Overview of the band gap on the k-point mesh and net spin moment per atom of crystals of space group Pc that contain oxygen

I computed the band gap on the k-point mesh and net spin moment per atom of 13 crystals of space group Pc that contain oxygen at the PBE+U level with VASP 6.6.1, and the table below summarizes the values. A gap below 0.1 eV counts as zero.

| crystal | gap on the k-point mesh (eV) | net moment per atom (μB) |
|---|---|---|
| Fe3NiO6 | 0.1 | 0.00 |
| NaMn4AgO8 | 0.6 | 1.00 |
| RbK5Mn2O7 | 0.7 | 0.40 |
| MnCu2SiO4 | 0.8 | 0.62 |
| V2NiO3F3 | 1.1 | 0.56 |
| V2MnCdO6 | 1.2 | 0.00 |
| Cs2K4Mn2O7 | 1.3 | 0.00 |
| LiNiGe3O8 | 2.1 | 0.00 |
| LiCrGe3O8 | 2.1 | 0.23 |
| Fe4OF7 | 2.1 | 0.00 |
| Cs6TiCrO7 | 2.3 | 0.13 |
| Tl2CoSiO4 | 2.4 | 0.38 |
| Li2AlFeO4 | 3.1 | 0.62 |

Within this set, the band gap on the k-point mesh and the net spin moment per atom vary without any evident connection.